Here we list 9 crystals of space group R-3m together with their elastic constant C33 and band gap. The values are results of r2SCAN+D3(BJ) calculations that we run in VASP.

```json
[
  {"crystal": "SrTl2O2", "C33 (GPa)": 42.71, "band gap (eV)": 2.0},
  {"crystal": "BaTl2O2", "C33 (GPa)": 39.97, "band gap (eV)": 2.0},
  {"crystal": "La2GeBr2", "C33 (GPa)": 24.56, "band gap (eV)": 0.6},
  {"crystal": "La2GeI2", "C33 (GPa)": 29.23, "band gap (eV)": 0.6},
  {"crystal": "La2GeCl2", "C33 (GPa)": 25.83, "band gap (eV)": 0.6},
  {"crystal": "Sb4Se3", "C33 (GPa)": 31.81, "band gap (eV)": 0.0},
  {"crystal": "As", "C33 (GPa)": 29.94, "band gap (eV)": 0.0},
  {"crystal": "As3P", "C33 (GPa)": 29.48, "band gap (eV)": 0.0},
  {"crystal": "SnTe2", "C33 (GPa)": 31.62, "band gap (eV)": 0.0}
]
```

We find no clear link between elastic constant C33 and band gap in these data. Averaging the elastic constant C33 gives 26.54 GPa over the 3 crystals that contain lanthanum and 34.26 GPa over the others. Along La2GeCl2 25.83 GPa, La2GeBr2 24.56 GPa, La2GeI2 29.23 GPa, where one element moves down its group, the elastic constant C33 goes up at some steps and down at others. SrTl2O2 shows the highest elastic constant C33 in the table, at 42.71 GPa, while La2GeBr2 has the lowest, at 24.56 GPa.